For 18 zirconium-doped crystals, the maximum gap near the Fermi level and substitution energy have been calculated with PBEsol, using VASP. The results are collected in the table below.

| crystal | crystal structure | defect | max. gap near the Fermi level (eV) | substitution energy (eV) |
|---|---|---|---|---|
| YAlO3 | Imma | Zr-doped, cell of 40 atoms | 3.9 | 2.97 |
| LiTaO3 | R3c | Zr-doped, cell of 40 atoms | 3.6 | 1.56 |
| LaYTa2O8 | C2 | Zr-doped, cell of 24 atoms | 3.9 | 1.22 |
| Hf2SiSnO8 | I-4m2 | Zr-doped, cell of 24 atoms | 3.5 | 0.32 |
| HfO2 | P4_2/nmc | Zr-doped, cell of 24 atoms | 4.4 | 0.30 |
| Hf3TiO8 | I-42m | Zr-doped, cell of 24 atoms | 3.4 | 0.30 |
| YScInN3 | P3m1 | Zr-doped, cell of 24 atoms | 0.9 | 0.20 |
| GaN | wurtzite | Zr-doped, cell of 36 atoms | 1.9 | 0.14 |
| YScIn2N4 | R3m | Zr-doped, cell of 32 atoms | 0.9 | -0.07 |
| Sc5GaN6 | C2/m | Zr-doped, cell of 36 atoms | 0.3 | -0.11 |
| SrTiO3 | I4/mcm | Zr-doped, cell of 40 atoms | 2.2 | -0.33 |
| TiSiO4 | C2 | Zr-doped, cell of 36 atoms | 3.8 | -0.41 |
| Li2TiSiO5 | P4/nmm | Zr-doped, cell of 36 atoms | 3.3 | -0.44 |
| La2TiBiO6 | R3 | Zr-doped, cell of 40 atoms | 1.6 | -0.84 |
| NaNO2 | Imm2 | Zr-doped, cell of 32 atoms | 1.5 | -1.30 |
| NbCuO3 | R-3c | Zr-doped, cell of 40 atoms | 0.6 | -1.35 |
| Ga2In3N5 | Cm | Zr-doped, cell of 30 atoms | 0.5 | -2.79 |
| Sc3In2N5 | C2/m | Zr-doped, cell of 30 atoms | 1.0 | -4.14 |

Where the maximum gap near the Fermi level is larger, the substitution energy is usually higher too. This does not hold for Zr-doped Li2TiSiO5 and Zr-doped YScInN3. The maximum gap near the Fermi level is 3.3 eV for Zr-doped Li2TiSiO5 and 0.9 eV for Zr-doped YScInN3, while the substitution energy is -0.44 eV and 0.20 eV, so the substitution energy of Zr-doped Li2TiSiO5 is lower.

Among all entries, the substitution energy is highest for Zr-doped YAlO3, with 2.97 eV, and lowest for Zr-doped Sc3In2N5, with -4.14 eV. The 4 crystals that contain indium have a mean substitution energy of -1.70 eV, compared with 0.15 eV for the others. The defects are neutral, and their energies refer to atoms exchanged with the pure elements.